### Worked example with crystals of space group P3m1 that contain sulfur: band gaps

Below you will find 10 crystals of space group P3m1 that contain sulfur. Their band gaps were calculated with B3LYP, and VASP 6.6.1 was the program used. Before these calculations, the crystal structures had been relaxed with PBE. Unlike the other columns, the mean atomic mass comes from the formula alone, not from the calculations.

```
crystal,mean atomic mass (u),band gap (eV)
MgCdS2,50,3.3
Zn4SeS3,55,2.9
CdZnS2,60,2.7
MgCdSeS,62,2.6
Zn3TeSeS,72,1.6
ZnHgS2,83,1.7
ZnPbS2,84,1.9
CdPbS2,96,2.3
Cd3TeSeS,96,1.1
Hg4SeS3,122,0.4
```

One trend stands out: when the band gap is larger, the mean atomic mass is in most cases lower. Looking closely, CdPbS2 and Zn3TeSeS do not fit the pattern. The band gap is 2.3 eV for CdPbS2 and 1.6 eV for Zn3TeSeS, while the mean atomic mass is 96 u for CdPbS2 and 72 u for Zn3TeSeS, so the mean atomic mass of CdPbS2 is higher. The largest band gap belongs to MgCdS2, at 3.3 eV. At the other end sits Hg4SeS3, whose band gap of 0.4 eV is the smallest in the table. These results do not tell us which of the crystals can be made. Some of them have only ever existed on paper.